## Computed minimum optical phonon frequency, formation energy and volume per atom for crystals of space group Fm-3m that contain silver

For 9 crystals of space group Fm-3m that contain silver, the table gives the minimum optical phonon frequency, formation energy and volume per atom as obtained from MACE-MPA-0 calculations carried out with MACE.

```
crystal,min. optical phonon at Γ (cm⁻¹),formation energy (eV/atom),volume per atom (Å³)
Ag3Mo,104,0.64,17.759
FeAg3,110,0.35,16.850
CuAg7,49,0.05,17.381
YAg3Br6,-74,-0.75,33.887
Ca2AgIO6,-230,-1.43,13.966
Na2YAgBr6,-84,-1.46,35.721
Ca2AgOsO6,-266,-1.57,14.146
Sr2AgIO6,-166,-1.58,14.755
Sr2NbAgO6,-189,-2.18,14.140
```

Of the crystals listed, Ag3Mo has the highest formation energy, 0.64 eV/atom, and Sr2NbAgO6 the lowest, -2.18 eV/atom. On the whole, the formation energy is higher where the minimum optical phonon frequency is higher. Sr2AgIO6 and Ca2AgIO6 show that the rule can fail. The minimum optical phonon frequency is higher for Sr2AgIO6 (-166 cm⁻¹) than for Ca2AgIO6 (-230 cm⁻¹), whereas the formation energy is lower for Sr2AgIO6 (-1.58 eV/atom) than for Ca2AgIO6 (-1.43 eV/atom). Averaged over the 4 crystals that contain oxygen, the formation energy is -1.69 eV/atom. For the remaining crystals the mean is -0.23 eV/atom.

In the table, imaginary phonon frequencies are listed as negative numbers. Where one appears, the structure cannot be considered stable in this form.